### Calculated transverse speed of sound and volume per atom of crystals that contain gallium

For 8 crystals that contain gallium, the transverse speed of sound and volume per atom were computed with PBEsol. The program used was VASP. The table summarises the results.

| crystal | structure | transverse speed of sound (km/s) | volume per atom (Å³) |
|---|---|---|---|
| Y6AlGaC2 | Fm-3m | 3.699 | 22.42 |
| YAlGaInN4 | Cm | 3.053 | 13.69 |
| Ga2SbP | I-42d | 2.838 | 23.88 |
| GaIn3Sb4 | P-43m | 1.981 | 33.07 |
| YSc2GaN4 | Cmmm | 4.542 | 11.57 |
| GaIn3Sb2P2 | R3m | 2.258 | 28.33 |
| GaAlN2 | I-42d | 4.868 | 10.91 |
| GaBP2O8 | P-4 | 3.058 | 12.50 |

The table suggests an inverse connection between volume per atom and transverse speed of sound. Crystals with a larger volume per atom usually show a lower transverse speed of sound. Not every crystal fits this picture. For Y6AlGaC2 the volume per atom is 22.42 Å³, which is larger than the 13.69 Å³ of YAlGaInN4, but for YAlGaInN4 the transverse speed of sound is 3.053 km/s, and that of Y6AlGaC2, 3.699 km/s, is higher. The 3 crystals that contain antimony have a mean transverse speed of sound of 2.359 km/s, while the others have a mean of 3.844 km/s.